Crystals of space group P-4m2 that contain nitrogen, calculated lattice parameter a and density

Listed: lattice parameter a and density of 8 crystals of space group P-4m2 that contain nitrogen. All values were calculated with LDA in ABINIT.

| crystal | a (Å) | density (g/cm³) |
|---|---|---|
| GaIn3N4 | 3.394 | 6.995 |
| GaInN2 | 3.303 | 6.829 |
| In2AsN | 3.920 | 6.506 |
| InAlN2 | 3.263 | 5.686 |
| YGaN2 | 3.423 | 5.512 |
| GaAlN2 | 3.111 | 4.886 |
| AlBN2 | 2.772 | 3.481 |
| ScAlN2 | 3.220 | 3.476 |

As a rule, the lattice parameter a rises with the density in this table. Against the tendency, the lattice parameter a of GaIn3N4 is smaller than that of In2AsN (3.394 Å against 3.920 Å), although GaIn3N4 has the higher density (6.995 g/cm³ against 6.506 g/cm³). Density: maximum for GaIn3N4 (6.995 g/cm³), minimum for ScAlN2 (3.476 g/cm³).